This entry covers 10 crystals of space group P3m1. Their formation energy, volume per atom and density come from PBE+D3(BJ) calculations run in VASP 6.6.1. Keep in mind that the mean atomic mass comes straight from the formula, not from the calculations.

```json
[
  {"crystal": "GePbP2", "formation energy (eV/atom)": 0.145, "mean atomic mass (u)": 85.4, "volume per atom (Å³)": 26.8, "density (g/cm³)": 5.285},
  {"crystal": "NbBiI", "formation energy (eV/atom)": -0.113, "mean atomic mass (u)": 142.9, "volume per atom (Å³)": 26.7, "density (g/cm³)": 8.886},
  {"crystal": "Sn3Te4Se2", "formation energy (eV/atom)": -0.190, "mean atomic mass (u)": 113.8, "volume per atom (Å³)": 28.2, "density (g/cm³)": 6.712},
  {"crystal": "HgZnTe2", "formation energy (eV/atom)": -0.204, "mean atomic mass (u)": 130.3, "volume per atom (Å³)": 31.6, "density (g/cm³)": 6.856},
  {"crystal": "Zn2Cd2TeS3", "formation energy (eV/atom)": -0.573, "mean atomic mass (u)": 72.4, "volume per atom (Å³)": 24.2, "density (g/cm³)": 4.961},
  {"crystal": "W3MoSe4S4", "formation energy (eV/atom)": -0.764, "mean atomic mass (u)": 91.0, "volume per atom (Å³)": 18.6, "density (g/cm³)": 8.133},
  {"crystal": "Ta2Mo2SeS7", "formation energy (eV/atom)": -1.016, "mean atomic mass (u)": 71.4, "volume per atom (Å³)": 18.4, "density (g/cm³)": 6.457},
  {"crystal": "Sc2TeSe", "formation energy (eV/atom)": -1.270, "mean atomic mass (u)": 74.1, "volume per atom (Å³)": 23.9, "density (g/cm³)": 5.150},
  {"crystal": "Hf3Ta2Se4S6", "formation energy (eV/atom)": -1.294, "mean atomic mass (u)": 93.7, "volume per atom (Å³)": 21.3, "density (g/cm³)": 7.314},
  {"crystal": "ZrHfTiS6", "formation energy (eV/atom)": -1.565, "mean atomic mass (u)": 56.7, "volume per atom (Å³)": 20.5, "density (g/cm³)": 4.593}
]
```

As a rule, the volume per atom and the formation energy go up together here, though not in every case. HgZnTe2 does not fit this tendency. Its volume per atom is larger than that of GePbP2 (31.6 Å³ against 26.8 Å³), yet its formation energy is lower (-0.204 eV/atom against 0.145 eV/atom).